Crystals of space group I-4 that contain sulfur, with calculated lattice parameter a and density

This table gives the lattice parameter a and density of 8 crystals of space group I-4 that contain sulfur. The values come from CHGNet 0.3.0 calculations run in the chgnet package. Unlike the other columns, the mean atomic mass is fixed by the formula.

| crystal | a (Å) | mean atomic mass (u) | density (g/cm³) |
|---|---|---|---|
| InCuGeS4 | 5.59 | 54.2 | 3.92 |
| Cu2HgSnS4 | 5.59 | 71.8 | 5.47 |
| ZnCuAgSnS4 | 5.58 | 60.5 | 4.59 |
| CdCu2SnS4 | 5.55 | 60.8 | 4.66 |
| MnCu2SnS4 | 5.48 | 53.6 | 4.33 |
| Cu2ZnSnS4 | 5.47 | 54.9 | 4.48 |
| MgCu2SnS4 | 5.47 | 49.8 | 3.94 |
| ZnAlGaS4 | 5.37 | 41.5 | 3.16 |

A larger lattice parameter a tends to go with a higher mean atomic mass. The rule does not hold for every pair. InCuGeS4 and CdCu2SnS4 go against this tendency. InCuGeS4 has the larger lattice parameter a of the two (5.59 Å against 5.55 Å). Yet its mean atomic mass is lower (54.2 u against 60.8 u). Calculations of this kind do not show whether all of these crystals can be made. Some of them exist only on paper.